Minimum direct gaps for a set of crystals that contain selenium

Using FLEUR with LDA, the minimum direct gaps were calculated for 14 crystals that contain selenium, and the table below gives the values. The crystal structures had been relaxed beforehand with r2SCAN+D3(BJ). No calculation is needed for the mean atomic mass, which is given by the formula.

| crystal | structure | minimum direct gap (eV) | mean atomic mass (u) |
|---|---|---|---|
| BeSe | zinc blende | 4.2 | 43.99 |
| BSe | R-3m | 2.8 | 44.89 |
| Bi2Se2ICl | Pmn2_1 | 1.5 | 123.04 |
| WMoSe2S2 | P-3m1 | 1.3 | 83.64 |
| WSeS | P3m1 | 1.1 | 98.29 |
| WMoSeS3 | P3m1 | 1.1 | 75.82 |
| Sn3Se4S2 | C2/m | 1.0 | 81.79 |
| W4Se5S3 | P3m1 | 1.0 | 102.20 |
| WSeS | P-6m2 | 0.9 | 98.29 |
| Sn3Se4S2 | P3m1 | 0.9 | 81.79 |
| GaSe | P-6m2 | 0.7 | 74.35 |
| GaInSeS | P6_3mc | 0.7 | 73.89 |
| InSbSe3 | R3m | 0.6 | 94.70 |
| GeSnSe2S2 | Pm | 0.3 | 68.90 |

No clear relation between minimum direct gap and mean atomic mass appears in this table.